Using SIESTA 5.4.2 with vdW-DF-cx, the effective electron mass, effective hole mass, minimum direct gap and mean nearest-neighbour distance of 19 crystals that contain magnesium were calculated, and they are listed in the following table.

```
crystal       structure  electron mass (mₑ)  hole mass (mₑ)  minimum direct gap (eV)  mean nearest-neighbour distance (Å)
Mg2ZnHgTe4           Cm               0.102           0.404                    1.099                               2.7455
Mg4ZnCdAs4           Pm               0.048           0.305                    0.510                               2.6635
Mg2Cd3Hg3Se8       P222               0.057           0.159                    0.513                               2.6225
Mg2ZnCdSe4           Cm               0.126           0.338                    1.504                               2.5507
MgGeAs2          Pna2_1               0.064           0.154                    0.607                               2.5051
MgHgS2              R3m               0.107           0.275                    0.845                               2.4964
MgZn3Se4           P3m1               0.113           0.314                    1.507                               2.4934
Mg3Zn2CdS6           Pm               0.197           0.574                    2.223                               2.4139
MgZn4Se2S3          R3m               0.152           0.368                    1.751                               2.3901
MgZn3S4            P3m1               0.178           0.489                    2.345                               2.3668
Mg3Cd2O5         I4/mmm               0.220           0.705                    2.022                               2.1822
MgSnN2            I-42d               0.127           0.340                    0.999                               2.1069
MgIn2GeN4           I-4               0.104           0.304                    0.812                               2.0004
MgCdGeSnO6           R3               0.214           1.937                    1.273                               1.9993
Mg2Zn3O5          I-4m2               0.241           0.973                    1.511                               1.9868
MgZn2O3            Imm2               0.227           0.669                    1.571                               1.9839
MgGeO2           Cmc2_1               0.418           0.899                    2.312                               1.9793
MgH2               Pbcn               0.518           1.201                    3.910                               1.9240
MgCN2              R-3m               0.956           1.213                    4.667                               1.4925
```

Among these crystals, the minimum direct gap is largest for MgCN2 (4.667 eV) and smallest for Mg4ZnCdAs4 (0.510 eV). As a tendency, the effective electron mass increases with the minimum direct gap, so crystals with a larger minimum direct gap mostly show a larger effective electron mass. MgZn3S4 and Mg2Zn3O5 break the pattern. The minimum direct gap is 2.345 eV for MgZn3S4 and 1.511 eV for Mg2Zn3O5, yet the effective electron mass of MgZn3S4, 0.178 mₑ, is smaller than the 0.241 mₑ of Mg2Zn3O5. Taking the 3 crystals that contain mercury separately, their mean minimum direct gap is 0.819 eV, compared with 1.845 eV for the remaining crystals.